**Computed lattice parameter c, volume per atom and band gap of crystals of space group Pmm2 that contain oxygen**

The table below lists lattice parameter c, volume per atom and band gap for 8 crystals of space group Pmm2 that contain oxygen, all calculated with MS2 in VASP 6.6.1.

```
crystal     c (Å)  volume per atom (Å³)  band gap (eV)
ZrHClO     5.4615                 13.87           0.00
TiNbPb2O6  4.0104                 12.93           0.00
NbPb2BiO6  5.3727                 16.77           1.48
Ba2ScTaO6  4.1380                 14.05           1.60
NbAlPb2O6  4.0144                 12.30           1.79
Ba2TaBiO6  5.4025                 17.56           1.94
ScNbPb2O6  4.2325                 13.85           2.30
Ba2LaTaO6  5.5529                 17.94           3.32
```

Ba2LaTaO6 comes out on top for lattice parameter c with 5.5529 Å, while TiNbPb2O6 sits at the bottom with 4.0104 Å. In most cases a larger lattice parameter c goes along with a larger volume per atom. ZrHClO and NbPb2BiO6 are a case where it does not hold. ZrHClO has 5.4615 Å for lattice parameter c and NbPb2BiO6 has 5.3727 Å, yet the volume per atom of ZrHClO is smaller, at 13.87 Å³ against 16.77 Å³. Although ZrHClO and Ba2TaBiO6 nearly match in lattice parameter c, at 5.4615 Å and 5.4025 Å, they are well apart in volume per atom, at 13.87 Å³ and 17.56 Å³. Crystals that contain lead (4 of them) average 4.4075 Å in lattice parameter c, compared with 5.1387 Å for the remainder.